The density and lattice parameter a shown in the table for 9 crystals of space group P2_1 are not measured but computed, using CHGNet 0.3.0 as implemented in the chgnet package. Unlike the other columns, the mean atomic mass is not computed from the calculations. It is fixed by the formula alone.

| crystal | mean atomic mass (u) | density (g/cm³) | a (Å) |
|---|---|---|---|
| NiPtSi2 | 77.5 | 9.21 | 5.7830 |
| Co2SiGe | 54.6 | 7.80 | 4.5190 |
| YTaO4 | 55.6 | 7.49 | 5.2231 |
| ScTaO4 | 48.3 | 7.15 | 5.0694 |
| Mn2SiGe | 52.6 | 7.09 | 4.6204 |
| Mn2AlAs | 52.9 | 6.71 | 4.6986 |
| Ni4Si3Ge | 49.0 | 6.48 | 5.1021 |
| CrMoSi2 | 51.0 | 6.32 | 4.6910 |
| SiGeO4 | 27.5 | 2.85 | 5.0265 |

In this table, the lattice parameter a and the density show no clear relation to each other. The lattice parameter a ranges from 4.5190 Å for Co2SiGe up to 5.7830 Å for NiPtSi2, so these two crystals mark the smallest and the largest lattice parameter a in the table.